**Computed band gap and effective electron mass of crystals of space group P6_3/mmc**

The band gap and effective electron mass given here for 6 crystals of space group P6_3/mmc came from GLLB-SC calculations run in GPAW. Before these calculations, all structures were relaxed with PBE+D3(BJ). The column of mean atomic mass was derived from the chemical formula alone and was not calculated.

```
crystal  band gap (eV)  electron mass (mₑ)  mean atomic mass (u)
WSe2             1.349                0.46                   114
WS2              1.364                0.52                    83
MoSe2            1.173                0.52                    85
GaS              2.594                0.57                    51
MoS2             1.223                0.59                    53
AlB2N3           5.266                0.99                    15
```

At the two ends of the range of effective electron mass stood AlB2N3 with 0.99 mₑ and WSe2 with 0.46 mₑ. Where the mean atomic mass was higher, the effective electron mass was mostly smaller. MoS2 and GaS did not fit this. The mean atomic mass of MoS2 was higher (53 u against 51 u), but its effective electron mass, 0.59 mₑ, was larger than the 0.57 mₑ of GaS.